## Formation energy and band gap of crystals of four elements from calculation

The following table gives the formation energy and band gap for 17 crystals of four elements. These values come from HSE06 calculations carried out in VASP. Unlike the other columns, the mean atomic mass is derived from the formula rather than calculated.

| crystal | formation energy (eV/atom) | band gap (eV) | mean atomic mass (u) |
|---|---|---|---|
| LaYSi2O7 (C2/c) | -3.39 | 6.388 | 36.0 |
| Hf2SiSnO8 (Immm) | -2.89 | 3.817 | 52.6 |
| LaAlAu2O4 (C2/m) | -1.96 | 2.276 | 78.0 |
| Cs3RbPb4Br12 (Im-3m) | -1.44 | 2.335 | 113.6 |
| Mg5TeSeS3 (Cm) | -1.36 | 2.721 | 42.4 |
| LiGaSeS (I2_12_12_1) | -1.09 | 3.688 | 46.9 |
| GaCd2AgS4 (I-42m) | -0.69 | 2.117 | 66.3 |
| Cd4HgTe4Se (R3m) | -0.55 | 0.775 | 124.0 |
| ZnCu2GeSe4 (I-4) | -0.50 | 1.188 | 72.6 |
| Nb2Co2SiGe (P-4m2) | -0.50 | 1.671 | 67.4 |
| ZnInAgTe3 (Cm) | -0.47 | 1.002 | 111.8 |
| MgHg2PbTe4 (R3m) | -0.44 | 0.826 | 142.9 |
| AlGaIn3P5 (C222_1) | -0.42 | 2.001 | 59.6 |
| Ga6SbAs4P (P3m1) | -0.40 | 0.398 | 72.6 |
| CuBSeS (P-4) | -0.34 | 2.587 | 46.3 |
| MgSnBiP (I2_12_12_1) | -0.17 | 0.472 | 95.7 |
| ZnCdSn2Sb4 (I-4) | -0.10 | 0.309 | 112.8 |

Crystals with a higher formation energy tend to have a smaller band gap. CuBSeS departs from this trend. Its formation energy is higher than that of Cd4HgTe4Se (-0.34 eV/atom against -0.55 eV/atom), yet its band gap is larger (2.587 eV against 0.775 eV). Averaged over the 3 crystals that contain oxygen, the formation energy is -2.75 eV/atom, against -0.60 eV/atom for the other crystals.